# Point defects in crystals that contain carbon, with defect formation energy and maximum shift of a host atom

Listed: defect formation energy and maximum shift of a host atom of 13 point defects in crystals that contain carbon, computed with PET-MAD-S 1.6 in UPET.

\begin{tabular}{lrrrr}
\hline
crystal & crystal structure & defect & defect formation energy (eV) & max. shift of a host atom (Å) \\
\hline
TaNb3C4 & Pm-3m & Nb-on-Ta antisite, cell of 32 atoms & 0.14 & 0.022 \\
Ge5C & P3m1 & He interstitial, cell of 25 atoms & 0.89 & 0.075 \\
HfTaC2 & R-3m & Ta-on-Hf antisite, cell of 28 atoms & 0.92 & 0.038 \\
Si4GeC2 & R3m & H interstitial, cell of 43 atoms & 1.15 & 0.101 \\
ZrHf4C5 & R-3m & C vacancy (site 1 of 3), cell of 29 atoms & 1.16 & 0.134 \\
TiSiC2 & R3m & C vacancy (next to 3 Si and 1 Ti), −1\% biaxial strain in the (0001) plane, cell of 63 atoms & 1.80 & 0.192 \\
W2C & P-31m & W vacancy, cell of 26 atoms & 1.98 & 0.127 \\
TiC & R-3m & C interstitial, +3\% biaxial strain in the (111) plane, cell of 33 atoms & 2.31 & 0.448 \\
Nb2AlC & P6\_3/mmc & Nb interstitial, cell of 33 atoms & 2.72 & 1.778 \\
Si4SnC5 & I-4m2 & Si-on-C antisite (site 2 of 3), cell of 50 atoms & 3.73 & 0.256 \\
ZrHfCN & P4/mmm & B interstitial, cell of 33 atoms & 4.23 & 0.445 \\
Hf2TiCN2 & P3m1 & Ti vacancy, cell of 23 atoms & 5.13 & 0.111 \\
SiC & P3m1 & Si vacancy (site 5 of 5), cell of 39 atoms & 7.49 & 0.245 \\
\hline
\end{tabular}

Where the defect formation energy is higher, the maximum shift of a host atom is usually larger as well. The trend is not followed by the Ti vacancy in Hf2TiCN2 and the C interstitial in TiC. The defect formation energy of the Ti vacancy in Hf2TiCN2 is higher (5.13 eV, against 2.31 eV for the C interstitial in TiC), while the maximum shift of a host atom of the Ti vacancy in Hf2TiCN2, at 0.111 Å, is smaller than the 0.448 Å of the C interstitial in TiC. The maximum shift of a host atom ranges from 0.022 Å for the Nb-on-Ta antisite in TaNb3C4 to 1.778 Å for the Nb interstitial in Nb2AlC.